The work function and density of states near the Fermi level in this table come from PBE calculations in GPAW and cover 8 films that contain beryllium. I used structures that had already been relaxed with PBEsol.

\begin{tabular}{lrrrr}
\hline
crystal & crystal structure & film & work function (eV) & DOS within 0.2 eV of the Fermi level (states/eV per atom) \\
\hline
Ti3Be2Ga(10-10) & P-3m1 & 11.0 Å & 3.526 & 1.051 \\
BeAu(001) & P2\_13 & 4.7 Å & 3.872 & 0.287 \\
Hf3Be2Sn5(11-20) & – & 8 Å, Be at the surface & 4.093 & 0.715 \\
BeCdOs4Si2(110) & – & 8 Å, Cd at the surface & 4.358 & 0.737 \\
BeAlB(110) & – & 9 Å, Al at the surface & 4.450 & 0.111 \\
MnBe2Co(110) & Heusler & 3.7 Å & 4.500 & 0.615 \\
Be2GaCo4Ge(11-20) & R-3m & 5.8 Å & 4.555 & 0.888 \\
BeOs2Si(110) & – & 8 Å, Be at the surface & 4.959 & 0.717 \\
\hline
\end{tabular}

The largest work function in the table belongs to BeOs2Si(110) (4.959 eV), the smallest to Ti3Be2Ga(10-10) (3.526 eV). Knowing the work function of a crystal here tells you little about its density of states near the Fermi level. I would not tell BeAlB(110) and MnBe2Co(110) apart by work function (4.450 eV and 4.500 eV), but their density of states near the Fermi level values, 0.111 states/eV per atom and 0.615 states/eV per atom, differ clearly.